Crystals that contain tantalum: computed density, mean nearest-neighbour distance and minimum direct gap

Listed are 6 crystals that contain tantalum with their density, mean nearest-neighbour distance and minimum direct gap, all calculated with LDA as implemented in Quantum ESPRESSO 7.5.

| crystal | density (g/cm³) | mean nearest-neighbour distance (Å) | minimum direct gap (eV) |
|---|---|---|---|
| TaBiC2 (R3m) | 9.409 | 2.10 | 1.3 |
| Ba2TaBiO6 (Fm-3m) | 8.252 | 2.20 | 2.6 |
| YScTa2O8 (P2) | 7.487 | 1.95 | 4.2 |
| TaNbIn2O8 (I-4m2) | 7.363 | 1.98 | 2.7 |
| K3TaSb2O9 (P-3m1) | 6.237 | 2.13 | 1.8 |
| NaLiTaNbO6 (R3) | 6.069 | 1.96 | 3.3 |

The minimum direct gaps span 1.3 eV (TaBiC2) to 4.2 eV (YScTa2O8). A larger minimum direct gap generally goes with a smaller mean nearest-neighbour distance across these crystals. Compare Ba2TaBiO6 with TaBiC2: the minimum direct gap is 2.6 eV against 1.3 eV, while the mean nearest-neighbour distance is 2.20 Å against 2.10 Å, so the mean nearest-neighbour distance of Ba2TaBiO6 is larger despite its larger minimum direct gap. LDA usually gives volumes slightly smaller than measured, and so densities slightly too high.